# Computed electron affinity, ionisation energy and minimum direct gap for a set of films that contain chlorine

Each of the 7 films that contain chlorine in this table has its electron affinity, ionisation energy and minimum direct gap from an r2SCAN+D3(BJ) calculation run in VASP. Before these calculations, the crystal structures were relaxed with PBEsol.

\begin{tabular}{lrrrrr}
\hline
crystal & crystal structure & film & electron affinity (eV) & ionisation energy (eV) & minimum direct gap (eV) \\
\hline
Cd4BiPCl2(11-20) & – & 9 Å, Bi at the surface & 3.9 & 4.917 & 0.995 \\
Cd4SbPCl2(11-20) & – & 9 Å, Sb at the surface & 4.1 & 5.222 & 1.080 \\
Cd4AsPCl2(11-20) & – & 9 Å, As at the surface & 4.2 & 5.379 & 1.177 \\
Cd2PCl(11-20) & – & 9 Å, P at the surface & 4.3 & 5.499 & 1.229 \\
RbCl(001) & rock salt & 13.1 Å & 0.8 & 6.341 & 5.557 \\
CaCl2(110) & fluorite & 11.7 Å & 1.5 & 6.474 & 5.135 \\
SrCl2(010) & Pnnm & 10.0 Å & 2.0 & 7.857 & 5.815 \\
\hline
\end{tabular}

Across the table, ionisation energies run from 4.917 eV for Cd4BiPCl2(11-20) to 7.857 eV for SrCl2(010). Crystals with a higher ionisation energy tend to have a larger minimum direct gap as well. One pair that goes against it is CaCl2(110) and RbCl(001). Although CaCl2(110) has the higher ionisation energy, 6.474 eV compared with 6.341 eV, its minimum direct gap of 5.135 eV is smaller than the 5.557 eV of RbCl(001). A mean ionisation energy of 5.254 eV for the 4 crystals that contain cadmium stands against 6.891 eV for all the others.